Crystals that contain tellurium compared by volume per atom and density

For 7 crystals that contain tellurium, the table gives volume per atom and density as calculated with PBEsol in VASP. The column of mean atomic mass follows from the formula alone.

| crystal | structure | volume per atom (Å³) | mean atomic mass (u) | density (g/cm³) |
|---|---|---|---|---|
| Cs2LiTe3 | Cmcm | 45.1 | 109.26 | 4.026 |
| CaPbTe2 | P4/mmm | 32.6 | 125.62 | 6.396 |
| GePbTeSe | R3m | 27.3 | 121.60 | 7.400 |
| GaAuTeSe | Cc | 26.7 | 118.32 | 7.356 |
| Cd12Te2SeS9 | P31m | 26.5 | 82.15 | 5.146 |
| Cd2SnTeSe2 | P3m1 | 25.1 | 104.85 | 6.942 |
| Sr4TeO3 | Pm-3m | 23.2 | 65.76 | 4.703 |

With 45.1 Å³, Cs2LiTe3 has the largest volume per atom in the table, while Sr4TeO3 has the smallest, 23.2 Å³. As a rule, a higher mean atomic mass goes with a larger volume per atom in this table. Against the trend, the volume per atom of GePbTeSe (27.3 Å³) is smaller than that of Cs2LiTe3 (45.1 Å³), even though the mean atomic mass of GePbTeSe is higher, 121.60 u against 109.26 u.

Calculations of this kind do not show whether all of these crystals can be made, and some of them exist only on paper.